Crystals that contain zinc: calculated band gaps

For 13 crystals that contain zinc I calculated the band gaps with LDA, using CP2K. The results are in the table. All structures had been relaxed with HSE06 first, and the calculations here were done on those. The mean atomic mass did not need a calculation and simply followed from the chemical formula.

```json
[
  {"crystal": "ZnAlNO (Pca2_1)", "mean atomic mass (u)": 30.59, "band gap (eV)": 2.23},
  {"crystal": "ZrZnN2 (P3m1)", "mean atomic mass (u)": 46.15, "band gap (eV)": 2.05},
  {"crystal": "ZnCN2 (R-3m)", "mean atomic mass (u)": 26.35, "band gap (eV)": 2.04},
  {"crystal": "Y2ZnNiO6 (R-3)", "mean atomic mass (u)": 39.79, "band gap (eV)": 1.27},
  {"crystal": "Zn2GaNO2 (Cmc2_1)", "mean atomic mass (u)": 41.08, "band gap (eV)": 1.07},
  {"crystal": "ZnSe (zinc blende)", "mean atomic mass (u)": 72.18, "band gap (eV)": 0.97},
  {"crystal": "Mg2ZnCdO4 (P3m1)", "mean atomic mass (u)": 36.30, "band gap (eV)": 0.70},
  {"crystal": "Zn3HgS4 (P3m1)", "mean atomic mass (u)": 65.62, "band gap (eV)": 0.62},
  {"crystal": "Zn2HgS3 (P1)", "mean atomic mass (u)": 71.25, "band gap (eV)": 0.57},
  {"crystal": "Zn2HgSe3 (P1)", "mean atomic mass (u)": 94.71, "band gap (eV)": 0.21},
  {"crystal": "Zn2HgTe3 (P1)", "mean atomic mass (u)": 119.02, "band gap (eV)": 0.00},
  {"crystal": "ZnAg2GeSe2S2 (Fmm2)", "mean atomic mass (u)": 71.98, "band gap (eV)": 0.00},
  {"crystal": "Zn2Cd3Te3S2 (R3m)", "mean atomic mass (u)": 91.49, "band gap (eV)": 0.00}
]
```

Crystals with a larger band gap mostly had a lower mean atomic mass. This did not hold for ZrZnN2 compared with Mg2ZnCdO4. With a larger band gap of 2.05 eV against 0.70 eV, ZrZnN2 still had a higher mean atomic mass, 46.15 u against 36.30 u. Another exception was ZnSe. Its band gap of 0.97 eV was larger than the 0.62 eV of Zn3HgS4, but its mean atomic mass, 72.18 u, was higher than the 65.62 u of Zn3HgS4.

As is usual for LDA, the calculated band gaps were likely smaller than measured ones.